For 14 crystals of space group P3, the table gives the band gap, lattice parameter a and density as LDA calculations in VASP yield them. We derive the mean atomic mass from the formula rather than from the calculations.

| crystal | band gap (eV) | a (Å) | mean atomic mass (u) | density (g/cm³) |
|---|---|---|---|---|
| Cs4WSO6 | 2.223 | 6.4776 | 70 | 4.88 |
| Cs4WSeO6 | 2.226 | 6.5660 | 74 | 5.03 |
| Rb4WSeO6 | 2.314 | 6.3194 | 58 | 4.54 |
| Sc3Al3Ga2In3BN12 | 1.333 | 5.6223 | 37 | 5.10 |
| Si3GeO8 | 4.529 | 5.0341 | 24 | 2.46 |
| Cs3RbWSeO6 | 2.163 | 6.4781 | 70 | 5.01 |
| Ta2Nb3VN6 | 0.000 | 5.1192 | 65 | 10.01 |
| Mg6Te4SeS | 1.919 | 7.5636 | 64 | 3.63 |
| Hf3Ru3BiAs2 | 0.000 | 6.6776 | 133 | 13.18 |
| Ta4NbVN6 | 0.000 | 5.1195 | 79 | 12.28 |
| Tl2SnBiAsS6 | 0.656 | 6.6194 | 91 | 6.06 |
| Cs2Rb2WSeO6 | 2.113 | 6.4043 | 66 | 4.89 |
| Ta3VCr2C6 | 0.000 | 5.0315 | 64 | 10.33 |
| K2SnBiAsS6 | 1.294 | 6.6477 | 61 | 4.03 |

- The band gap and the density mostly move in opposite directions in this table.
- Compare Cs4WSeO6 with K2SnBiAsS6: the band gap of Cs4WSeO6, 2.226 eV, exceeds that of K2SnBiAsS6, 1.294 eV, yet the density of Cs4WSeO6, 5.03 g/cm³, is higher than the 4.03 g/cm³ of K2SnBiAsS6.
- The 6 crystals that contain oxygen have a mean band gap of 2.595 eV, the others one of 0.650 eV.